**Maximum gap near the Fermi level and maximum atomic spin moment of point defects in crystals that contain fluorine**

Below, the maximum gap near the Fermi level and maximum atomic spin moment of 8 point defects in crystals that contain fluorine are shown. These values were obtained from r2SCAN+D3(BJ) calculations in the unnamed plane-wave code.

| crystal | crystal structure | defect | max. gap near the Fermi level (eV) | max. spin moment of an atom (μB) |
|---|---|---|---|---|
| RbBe2BO3F2 | R32 | B vacancy, cell of 35 atoms | 4.867 | 0.698 |
| LiF | rock salt | O-doped, cell of 54 atoms | 8.603 | 0.760 |
| LuYO2F2 | R3m | S-doped, cell of 24 atoms | 4.848 | 0.381 |
| MgRhF6 | R-3 | Sb-doped, cell of 32 atoms | 2.136 | 0.422 |
| SnF4 | I4/mmm | Al-doped, cell of 25 atoms | 4.398 | 0.258 |
| MgInAg2F7 | Imma | Hg-doped, cell of 44 atoms | 1.740 | 0.338 |
| Cs3RbF4 | Pm-3m | F vacancy (next to 4 Cs and 2 Rb), cell of 31 atoms | 4.856 | 0.022 |
| GaInF6 | R-3 | Cd-doped, cell of 32 atoms | 5.020 | 0.178 |

No clear tendency links the maximum gap near the Fermi level to the maximum atomic spin moment in these data.